Calculations with PET-OMat-S in UPET 0.3.1 yield the outward shift of the neighbours and defect formation energy of 12 point defects in crystals that contain sulfur, which the table collects.

<table>
<tr><th>crystal</th><th>crystal structure</th><th>defect</th><th>mean outward shift of neighbours (Å)</th><th>defect formation energy (eV)</th></tr>
<tr><td>Ga2TeS2</td><td>I4_1md</td><td>Ga vacancy, cell of 29 atoms</td><td>-0.27</td><td>2.5</td></tr>
<tr><td>ZnS</td><td>zinc blende</td><td>S vacancy, cell of 31 atoms</td><td>-0.25</td><td>2.0</td></tr>
<tr><td>AgBiS2</td><td>R-3m</td><td>S vacancy, cell of 27 atoms</td><td>-0.23</td><td>1.5</td></tr>
<tr><td>KS</td><td>P-62m</td><td>S vacancy (site 2 of 2), cell of 35 atoms</td><td>-0.19</td><td>1.1</td></tr>
<tr><td>Zn5CdSe2S4</td><td>P3m1</td><td>Se vacancy (next to 4 Zn), cell of 35 atoms</td><td>-0.19</td><td>3.4</td></tr>
<tr><td>Cu3AsS4</td><td>P-43m</td><td>Cu vacancy, cell of 31 atoms</td><td>-0.05</td><td>0.7</td></tr>
<tr><td>MgCd2S3</td><td>P3m1</td><td>Cd vacancy (site 1 of 2), cell of 23 atoms</td><td>-0.02</td><td>4.0</td></tr>
<tr><td>ZrSiS</td><td>P4/nmm</td><td>Zr vacancy, cell of 23 atoms</td><td>0.00</td><td>4.6</td></tr>
<tr><td>FeNiSb2S2</td><td>Pm</td><td>Fe vacancy, cell of 23 atoms</td><td>0.03</td><td>0.9</td></tr>
<tr><td>KNiPS4</td><td>P4_2/mnm</td><td>K vacancy, cell of 27 atoms</td><td>0.03</td><td>2.7</td></tr>
<tr><td>MnGa2S4</td><td>I-4</td><td>Ga vacancy (site 1 of 2), cell of 34 atoms</td><td>0.05</td><td>3.8</td></tr>
<tr><td>Li2S</td><td>antifluorite</td><td>Li vacancy, cell of 47 atoms</td><td>0.18</td><td>0.5</td></tr>
</table>

In this table, the defect formation energy and the outward shift of the neighbours are not related in any clear way. Energies of the neutral defects are referred to the pure elements, with which the atoms are exchanged.